# Table of effective electron mass, band gap and effective hole mass for crystals that contain iodine

None of the numbers below were measured. The effective electron mass, band gap and effective hole mass of these 7 crystals that contain iodine were calculated with LDA in FLEUR. The atomic positions and cell shapes come from an earlier relaxation with PBE+D3(BJ). The mean atomic mass is not a calculated result. It follows directly from each crystal's formula.

```
crystal,structure,electron mass (mₑ),band gap (eV),hole mass (mₑ),mean atomic mass (u)
PbI2,CdI2 type,0.29,2.0,0.67,153.7
PbI2,R-3m,0.31,2.0,0.76,153.7
HgPbI4,R-3m,0.42,1.1,0.75,152.6
CdI2,CdI2 type,0.43,2.1,0.66,122.1
MgI2,CdI2 type,0.45,3.3,0.65,92.7
CdPbI4,P3m1,0.49,1.8,0.94,137.9
HfIN,R-3m,1.03,0.8,0.52,106.5
```

No crystal in the table exceeds the effective hole mass of CdPbI4, at 0.94 mₑ, and none falls below that of HfIN, at 0.52 mₑ. The effective hole mass generally follows the mean atomic mass. Crystals with a higher mean atomic mass mostly show a larger effective hole mass, even if not all of them do. Compare PbI2 (CdI2 type) with CdPbI4. PbI2 (CdI2 type) has a higher mean atomic mass, 153.7 u against 137.9 u, and still its effective hole mass, at 0.67 mₑ, is smaller than that of CdPbI4, at 0.94 mₑ. Among the 4 crystals that contain lead, the mean effective hole mass is 0.78 mₑ. The remaining crystals average 0.61 mₑ.